The table lists the defect formation energy and maximum gap near the Fermi level of 10 zirconium vacancies in crystals that contain oxygen, as calculated with PBEsol in GPAW 26.7.0.

| crystal | crystal structure | defect | defect formation energy (eV) | max. gap near the Fermi level (eV) |
|---|---|---|---|---|
| Zr2SiGeO8 | P-4m2 | Zr vacancy, cell of 23 atoms | 17.79 | 3.86 |
| Zr3GeO8 | I-42m | Zr vacancy (4-fold site), cell of 23 atoms | 16.94 | 3.72 |
| Zr2HfTiO8 | P-42m | Zr vacancy, cell of 23 atoms | 17.15 | 3.46 |
| BaZrO3 | cubic perovskite | Zr vacancy, cell of 34 atoms | 17.03 | 3.42 |
| ZrO2 | Pnma | Zr vacancy, cell of 23 atoms | 7.88 | 3.34 |
| Zr3HfO8 | Amm2 | Zr vacancy (site 1 of 2), cell of 23 atoms | 16.61 | 3.11 |
| ZrHfO4 | P-4m2 | Zr vacancy, cell of 23 atoms | 16.54 | 3.07 |
| ZrTiO4 | I4_1/a | Zr vacancy, cell of 23 atoms | 16.53 | 2.58 |
| Zr3SiO8 | Cmmm | Zr vacancy (site 1 of 2), cell of 23 atoms | 14.99 | 2.29 |
| ZrTi3O8 | Pmm2 | Zr vacancy, cell of 47 atoms | 13.40 | 1.97 |

At the top of the range in maximum gap near the Fermi level stands the Zr vacancy in Zr2SiGeO8 with 3.86 eV. At the bottom stands the Zr vacancy in ZrTi3O8 with 1.97 eV. In general, the maximum gap near the Fermi level is larger where the defect formation energy is higher. Not all crystals follow this pattern. For the Zr vacancy in ZrTiO4, the defect formation energy is 16.53 eV and thus higher than the 7.88 eV of the Zr vacancy in ZrO2, while the maximum gap near the Fermi level of the Zr vacancy in ZrTiO4 (2.58 eV) is smaller than that of the Zr vacancy in ZrO2 (3.34 eV). A mean maximum gap near the Fermi level of 2.67 eV is found for the 3 crystals that contain titanium. For the others, the mean is 3.26 eV. Neutral defects are assumed throughout, with energies for atoms exchanged with the pure elements.